The table covers 7 crystals that contain silicon. Its columns give the density and mean nearest-neighbour distance, as calculated with PET-MAD-S 1.6 in UPET 0.3.1. The mean atomic mass was not computed in the calculations. It is derived from the formula.

```
crystal             density (g/cm³)  mean atomic mass (u)  mean nearest-neighbour distance (Å)
SiGe2Sn (Cm)                   4.85                  73.0                               2.4587
AlAg12SiSb2 (Fmm2)             9.13                  99.6                               2.8572
SnSiO4 (Pnc2)                  5.98                  35.1                               1.7809
Si7Sn3 (R3m)                   3.78                  55.3                               2.4484
Ba2TiSi2O8 (P4bm)              4.40                  39.0                               1.7867
Si6Ge5C (P3m1)                 3.87                  45.3                               2.2679
HfSi3Ge2C2 (P3m1)              6.02                  54.0                               2.1102
```

Among these crystals, the mean nearest-neighbour distance is largest for AlAg12SiSb2 and smallest for SnSiO4. The values are 2.8572 Å and 1.7809 Å. The mean nearest-neighbour distance and the mean atomic mass tend to rise together. A larger mean nearest-neighbour distance usually goes with a higher mean atomic mass. The tendency does not hold for Si6Ge5C and HfSi3Ge2C2. The mean nearest-neighbour distance of Si6Ge5C is larger: 2.2679 Å against 2.1102 Å. But its mean atomic mass is lower: 45.3 u against 54.0 u.